### Effective hole mass, formation energy, density and band gap for a set of crystals of space group Cm

Below, 7 crystals of space group Cm are listed together with their effective hole mass, formation energy, density and band gap. All values were obtained from calculations with PBEsol in VASP 6.6.1.

<table>
<tr><th>crystal</th><th>hole mass (mₑ)</th><th>formation energy (eV/atom)</th><th>density (g/cm³)</th><th>band gap (eV)</th></tr>
<tr><td>Al2InSb3</td><td>0.14</td><td>-0.0867</td><td>4.8</td><td>0.6</td></tr>
<tr><td>Si7GeC8</td><td>0.72</td><td>-0.1901</td><td>3.6</td><td>2.0</td></tr>
<tr><td>Al3In2SbAs4</td><td>0.13</td><td>-0.2717</td><td>4.7</td><td>0.7</td></tr>
<tr><td>ZnCd3SeS3</td><td>0.29</td><td>-0.6274</td><td>5.0</td><td>1.0</td></tr>
<tr><td>Mg4ZnCdTe6</td><td>0.42</td><td>-0.6662</td><td>4.4</td><td>1.7</td></tr>
<tr><td>Sc2Sb2Te3S3</td><td>0.26</td><td>-0.7876</td><td>5.0</td><td>1.0</td></tr>
<tr><td>Mg5CdSe4S2</td><td>0.56</td><td>-1.1632</td><td>3.4</td><td>2.4</td></tr>
</table>

As a rule, crystals whose effective hole mass is larger also have a larger band gap. One departure is seen for Al2InSb3, whose effective hole mass of 0.14 mₑ is larger than the 0.13 mₑ of Al3In2SbAs4, while its band gap of 0.6 eV is smaller than the 0.7 eV of Al3In2SbAs4.